Calculated elastic constant C12, Young's modulus, elastic constant C44 and formation energy are given for 14 crystals that contain nickel. The calculations were done with SevenNet-0 in SevenNet 0.13.0.

<table>
<tr><th>crystal</th><th>C12 (GPa)</th><th>Young's modulus (GPa)</th><th>C44 (GPa)</th><th>formation energy (eV/atom)</th></tr>
<tr><td>Al3NiRhIr (P3m1)</td><td>170</td><td>70</td><td>20</td><td>-0.917</td></tr>
<tr><td>Hf2NiPtGe2 (R3m)</td><td>120</td><td>85</td><td>30</td><td>-0.823</td></tr>
<tr><td>Al4CoNiRu2 (R-3m)</td><td>162</td><td>137</td><td>42</td><td>-0.699</td></tr>
<tr><td>YFeNi3Pt (P-6m2)</td><td>111</td><td>138</td><td>47</td><td>-0.381</td></tr>
<tr><td>ZnInNiSb (P3m1)</td><td>59</td><td>37</td><td>14</td><td>-0.176</td></tr>
<tr><td>YCo4Ni (P-6m2)</td><td>117</td><td>136</td><td>55</td><td>-0.168</td></tr>
<tr><td>Fe4CoNi3 (I4/mmm)</td><td>69</td><td>136</td><td>82</td><td>-0.053</td></tr>
<tr><td>MnFe2Ni9 (P-3m1)</td><td>144</td><td>158</td><td>50</td><td>-0.046</td></tr>
<tr><td>InNi2CuBi (P3m1)</td><td>84</td><td>44</td><td>19</td><td>0.007</td></tr>
<tr><td>AlNiAgRu (F-43m)</td><td>137</td><td>34</td><td>32</td><td>0.012</td></tr>
<tr><td>NiPd (WC type)</td><td>137</td><td>132</td><td>43</td><td>0.068</td></tr>
<tr><td>Co3Ni3Pd (R3m)</td><td>192</td><td>169</td><td>51</td><td>0.077</td></tr>
<tr><td>NiRu2 (P-3m1)</td><td>372</td><td>102</td><td>17</td><td>0.130</td></tr>
<tr><td>Co2NiRu3 (P-3m1)</td><td>218</td><td>114</td><td>35</td><td>0.167</td></tr>
</table>

The Young's modulus ranges from 34 GPa for AlNiAgRu to 169 GPa for Co3Ni3Pd. A tendency is seen between Young's modulus and elastic constant C44. Where the Young's modulus is higher, the elastic constant C44 is mostly higher too. One exception is NiRu2 compared with AlNiAgRu: NiRu2 has the higher Young's modulus of the two (102 GPa against 34 GPa), yet its elastic constant C44 is lower (17 GPa against 32 GPa). Compare Al4CoNiRu2 and Fe4CoNi3. Their Young's modulus is close (137 GPa, 136 GPa). Their elastic constant C44 clearly differs (42 GPa, 82 GPa). A mean Young's modulus of 138 GPa is obtained for the 5 crystals that contain cobalt. The remaining crystals give 89 GPa.